## Crystals of space group P3m1 and their calculated volume per atom and longitudinal speed of sound

The following table holds 11 crystals of space group P3m1. For each of them the volume per atom and longitudinal speed of sound were calculated with PET-OMAD-S, and the program used was UPET.

```
crystal       volume per atom (Å³)  longitudinal speed of sound (km/s)
MgCd2Te2Se                   31.65                               3.366
GaInSb2                      31.54                               3.577
ZnCd2HgSe2S2                 25.08                               3.697
BeCd2Se3                     24.22                               3.868
GaIn2As2P                    25.45                               4.306
TiAlCu                       14.35                               5.380
TaWMoP3                      14.56                               5.956
Ta2NbCN2                     10.86                               6.497
HfTiNbN3                     10.42                               6.962
Ga3AlN4                      11.16                               7.746
TiSiC2                       11.60                               8.922
```

Of all the crystals in the table, MgCd2Te2Se has the largest volume per atom, 31.65 Å³, and HfTiNbN3 the smallest, 10.42 Å³. In most of the table, the volume per atom falls as the longitudinal speed of sound rises, so that a higher longitudinal speed of sound tends to come with a smaller volume per atom. TiSiC2 and Ta2NbCN2 go against this. Although TiSiC2 has the higher longitudinal speed of sound of the two (8.922 km/s and 6.497 km/s), its volume per atom of 11.60 Å³ is larger than the 10.86 Å³ of Ta2NbCN2. The 3 crystals that contain nitrogen have a mean volume per atom of 10.81 Å³, the others one of 22.31 Å³. Calculations of this kind do not tell us whether all of these crystals can actually be made. Some of them exist only on paper.